A table of crystals of space group P6_3/mmc and their formation energy and mean nearest-neighbour distance

Here are 9 crystals of space group P6_3/mmc with their formation energy and mean nearest-neighbour distance. None of these numbers were measured. They come from WC calculations run in SIESTA 5.4.2.

| crystal | formation energy (eV/atom) | mean nearest-neighbour distance (Å) |
|---|---|---|
| InNi2 | 0.03 | 2.5023 |
| Ba3BiN | -1.09 | 2.8953 |
| Ti3Al | -0.30 | 2.8045 |
| CaHI | -1.32 | 2.6288 |
| NaCuAs | -0.14 | 2.6089 |
| Li3Ag | -0.14 | 2.7715 |
| CaHBr | -1.52 | 2.5152 |
| CaHCl | -1.66 | 2.4451 |
| InSn2N | 0.14 | 2.6440 |

The mean nearest-neighbour distance and the formation energy show no clear link in this table. The series CaHCl 2.4451 Å, CaHBr 2.5152 Å, CaHI 2.6288 Å swaps one element for the next one down its group. The mean nearest-neighbour distance increases at each step.